Computed mean nearest-neighbour distance, density and formation energy for crystals of space group I4/mmm

The mean nearest-neighbour distance, density and formation energy shown here for 17 crystals of space group I4/mmm were not measured but calculated, with LDA as implemented in CP2K.

| crystal | mean nearest-neighbour distance (Å) | density (g/cm³) | formation energy (eV/atom) |
|---|---|---|---|
| NiAg2 | 2.614 | 10.7 | 0.181 |
| NiCu2 | 2.458 | 9.6 | 0.024 |
| LaC2 | 1.724 | 5.6 | -0.036 |
| Ga2InN3 | 2.071 | 7.8 | -0.160 |
| Ge4PbS5 | 2.561 | 5.5 | -0.357 |
| Al2Fe | 2.439 | 5.1 | -0.388 |
| Sn3SeS2 | 2.843 | 5.8 | -0.439 |
| TlNi2S2 | 2.401 | 7.7 | -0.444 |
| Sn4PbS5 | 2.830 | 6.0 | -0.507 |
| MoSi2 | 2.570 | 6.4 | -0.532 |
| Cd3SeS2 | 2.679 | 6.5 | -0.537 |
| Mg3Zn2Se5 | 2.665 | 5.2 | -0.873 |
| Bi2SeO2 | 2.501 | 9.7 | -0.978 |
| ZnCd2Br4F2 | 2.305 | 4.2 | -1.324 |
| CaO2 | 1.789 | 3.5 | -2.188 |
| Ca5S4O | 2.600 | 2.8 | -2.435 |
| Sc2SeO2 | 2.247 | 4.8 | -3.203 |

The mean nearest-neighbour distance was largest for Sn3SeS2, at 2.843 Å, and smallest for LaC2, at 1.724 Å. Within this set of crystals, the density and the mean nearest-neighbour distance showed no clear connection. With values of density of 5.6 g/cm³ and 5.5 g/cm³, LaC2 and Ge4PbS5 were almost alike in this respect, yet their mean nearest-neighbour distance was clearly different: 1.724 Å for LaC2 and 2.561 Å for Ge4PbS5.